## Change in volume per atom and distance to the site's neighbours for a set of point defects in crystals that contain arsenic

For 20 point defects in crystals that contain arsenic, the table gives the change in volume per atom and distance to the site's neighbours as obtained from GFN1-xTB calculations carried out with tblite.

| crystal | crystal structure | defect | change in volume (%) | mean distance to neighbours (Å) |
|---|---|---|---|---|
| BAs | zinc blende | Ga-doped, cell of 32 atoms | 4.63 | 2.29 |
| Al3GaAsP3 | Cm | Si-doped, −1% biaxial strain in the (001) plane, cell of 32 atoms | 0.89 | 2.31 |
| Al3Ga3As4P2 | P3m1 | 11.1% Si | 0.45 | 2.33 |
| Ga5As2P3 | R3m | Si-doped, cell of 30 atoms | 0.36 | 2.34 |
| Al5GaAs6 | P3m1 | 5% Si | 0.89 | 2.38 |
| Al2GaAs2P | P3m1 | S-doped, cell of 24 atoms | 1.41 | 2.39 |
| Al3Ga2As3P2 | Cm | 25% S | 1.81 | 2.42 |
| AlGa3InAs5 | Imm2 | 20% Si | 1.81 | 2.51 |
| Ga3As2P | P3m1 | Se-doped, cell of 24 atoms | 3.03 | 2.59 |
| GaAlAs2 | R3m | Sb-doped, cell of 28 atoms | 1.24 | 2.62 |
| AlIn4As3P2 | R3m | 25% Cd | 0.82 | 2.65 |
| Ga3AsP2 | Cm | 16.7% Hg | 3.60 | 2.66 |
| AlGa5As6 | Pm | Hg-doped, cell of 24 atoms | 1.35 | 2.66 |
| GaAl3As4 | Pm | In-doped, cell of 32 atoms | 0.31 | 2.67 |
| InAs | zinc blende | Ca-doped, cell of 32 atoms | 0.15 | 2.68 |
| Ga6SbAs5 | P3m1 | Cd-doped, cell of 36 atoms | 0.84 | 2.70 |
| AlGa2As3 | P3m1 | Hg-doped, cell of 36 atoms | 1.69 | 2.70 |
| Al2AsP | R3m | Hg-doped, +4.5% biaxial strain in the (0001) plane, cell of 28 atoms | 0.55 | 2.74 |
| In4SbAs3 | P-43m | Sn-doped, cell of 32 atoms | 0.30 | 2.77 |
| AlAs | wurtzite | 25% Pb | 11.86 | 2.82 |

Knowing the change in volume per atom of a crystal in this table tells us little about its distance to the site's neighbours. Of the crystals listed, AlAs with 25% Pb has the largest change in volume per atom, 11.86 %, and Ca-doped InAs the smallest, 0.15 %.